Here I collect 12 crystals that contain indium together with their maximum zone-centre phonon frequency without LO shift, minimum optical phonon frequency and density. All values come from my own HSE06 calculations in the unnamed plane-wave code.

```json
[
  {"crystal": "GaIn3N4", "structure": "P-43m", "max. phonon at Γ, no LO shift (cm⁻¹)": 624.32, "min. optical phonon at Γ (cm⁻¹)": 125.9, "density (g/cm³)": 6.8},
  {"crystal": "InNi2Au", "structure": "P4/mmm", "max. phonon at Γ, no LO shift (cm⁻¹)": 218.85, "min. optical phonon at Γ (cm⁻¹)": 99.7, "density (g/cm³)": 12.4},
  {"crystal": "Al5InP6", "structure": "C222", "max. phonon at Γ, no LO shift (cm⁻¹)": 452.05, "min. optical phonon at Γ (cm⁻¹)": 95.4, "density (g/cm³)": 2.8},
  {"crystal": "Zn2InCuS4", "structure": "I-42m", "max. phonon at Γ, no LO shift (cm⁻¹)": 335.40, "min. optical phonon at Γ (cm⁻¹)": 82.5, "density (g/cm³)": 4.4},
  {"crystal": "InCuAg2", "structure": "I4/mmm", "max. phonon at Γ, no LO shift (cm⁻¹)": 158.21, "min. optical phonon at Γ (cm⁻¹)": 80.3, "density (g/cm³)": 9.5},
  {"crystal": "In4NiPd", "structure": "P4/mmm", "max. phonon at Γ, no LO shift (cm⁻¹)": 181.47, "min. optical phonon at Γ (cm⁻¹)": 79.8, "density (g/cm³)": 8.4},
  {"crystal": "Y3Mg2In", "structure": "P-3m1", "max. phonon at Γ, no LO shift (cm⁻¹)": 231.42, "min. optical phonon at Γ (cm⁻¹)": 78.4, "density (g/cm³)": 4.4},
  {"crystal": "In2Co", "structure": "P4/mmm", "max. phonon at Γ, no LO shift (cm⁻¹)": 228.53, "min. optical phonon at Γ (cm⁻¹)": 78.2, "density (g/cm³)": 8.4},
  {"crystal": "In2Ir", "structure": "I4/mcm", "max. phonon at Γ, no LO shift (cm⁻¹)": 207.88, "min. optical phonon at Γ (cm⁻¹)": 59.3, "density (g/cm³)": 11.6},
  {"crystal": "In7Au4Sn", "structure": "P-43m", "max. phonon at Γ, no LO shift (cm⁻¹)": 146.13, "min. optical phonon at Γ (cm⁻¹)": 54.3, "density (g/cm³)": 9.9},
  {"crystal": "In2O3", "structure": "C2/m", "max. phonon at Γ, no LO shift (cm⁻¹)": 655.43, "min. optical phonon at Γ (cm⁻¹)": 41.9, "density (g/cm³)": 7.0},
  {"crystal": "In7Au4Pd", "structure": "P-43m", "max. phonon at Γ, no LO shift (cm⁻¹)": 155.57, "min. optical phonon at Γ (cm⁻¹)": 13.3, "density (g/cm³)": 10.2}
]
```

Where the density is higher, the maximum zone-centre phonon frequency without LO shift is mostly lower. Not every pair fits. For InNi2Au and InCuAg2 the density is 12.4 g/cm³ and 9.5 g/cm³, the maximum zone-centre phonon frequency without LO shift 218.85 cm⁻¹ and 158.21 cm⁻¹, so InNi2Au has the higher maximum zone-centre phonon frequency without LO shift in spite of its higher density.